# Data set: volume per atom and band gap of crystals of three elements

The table below gives calculated volume per atom and band gap for 15 crystals of three elements, obtained with PBEsol+U as implemented in VASP 6.6.1. The mean atomic mass is not a calculated result. It follows directly from the chemical formula.

```
crystal          structure  volume per atom (Å³)  band gap (eV)  mean atomic mass (u)
MoSeO6              P4/mmm                 12.85          0.000                    34
LuVO3     cubic perovskite                 10.48          0.000                    55
TiWO4                I-4m2                 11.05          0.000                    49
WSeO2               P4/mmm                 17.88          0.000                    74
CrIn6O12               R-3                 11.95          1.006                    49
MgPbS2                P3m1                 27.74          1.060                    74
In6TeO12               R-3                 12.36          1.156                    53
VSnO4                 Cmmm                 11.05          1.616                    39
Zn5CdS6               P3m1                 19.33          1.834                    53
In6MoO12               R-3                 12.34          2.071                    51
HfTi3O8               Cmmm                 11.07          2.221                    38
HfSnO4                Cmmm                 12.30          2.299                    60
CuScO2                R-3m                 12.55          2.731                    35
SrHfO3              I4/mcm                 13.43          4.074                    63
CsZnF3    cubic perovskite                 14.42          4.528                    51
```

The mean band gap is 2.865 eV for the 3 crystals that contain hafnium and 1.333 eV for those that do not. No consistent link between band gap and volume per atom is apparent in these data.